# Table of crystals of three elements with their computed volume per atom and density

For 10 crystals of three elements we calculated the volume per atom and density with r2SCAN in VASP, and the table collects the results. We didn't compute the mean atomic mass. It is set by the formula of each crystal.

```json
[
  {"crystal": "CrAuI2", "structure": "R-3m", "volume per atom (Å³)": 27.4, "mean atomic mass (u)": 125.7, "density (g/cm³)": 7.63},
  {"crystal": "NiAuB3", "structure": "cubic perovskite", "volume per atom (Å³)": 13.9, "mean atomic mass (u)": 57.6, "density (g/cm³)": 6.90},
  {"crystal": "YNiC2", "structure": "Amm2", "volume per atom (Å³)": 12.1, "mean atomic mass (u)": 42.9, "density (g/cm³)": 5.88},
  {"crystal": "Y2AlN3", "structure": "I4/mmm", "volume per atom (Å³)": 13.0, "mean atomic mass (u)": 41.1, "density (g/cm³)": 5.24},
  {"crystal": "Y2CF2", "structure": "P-3m1", "volume per atom (Å³)": 14.7, "mean atomic mass (u)": 45.6, "density (g/cm³)": 5.15},
  {"crystal": "MgZnTe2", "structure": "P-4m2", "volume per atom (Å³)": 31.2, "mean atomic mass (u)": 86.2, "density (g/cm³)": 4.60},
  {"crystal": "Ga4P3N", "structure": "P-43m", "volume per atom (Å³)": 17.7, "mean atomic mass (u)": 48.2, "density (g/cm³)": 4.52},
  {"crystal": "MgGeSb2", "structure": "P-4m2", "volume per atom (Å³)": 31.5, "mean atomic mass (u)": 85.1, "density (g/cm³)": 4.49},
  {"crystal": "NaTlS2", "structure": "P-4m2", "volume per atom (Å³)": 28.0, "mean atomic mass (u)": 72.9, "density (g/cm³)": 4.33},
  {"crystal": "CsPbCl3", "structure": "R32", "volume per atom (Å³)": 36.1, "mean atomic mass (u)": 89.3, "density (g/cm³)": 4.10}
]
```

If you scan the density column, the top value belongs to CrAuI2 with 7.63 g/cm³ and the bottom value to CsPbCl3 with 4.10 g/cm³. If you sort by volume per atom, the density tends to drop as you go along. It is a tendency, not a strict rule. Not every pair fits. For CrAuI2 the volume per atom is 27.4 Å³ and for Y2AlN3 it is 13.0 Å³, so CrAuI2 is ahead there. Its density, however, is higher: 7.63 g/cm³ for CrAuI2, 5.24 g/cm³ for Y2AlN3. You might expect CrAuI2 to be less dense than Y2AlN3, given its larger volume per atom. But its atoms are heavier on average, 125.7 u compared with 41.1 u, and since density is mean atomic mass over volume per atom, this decides it.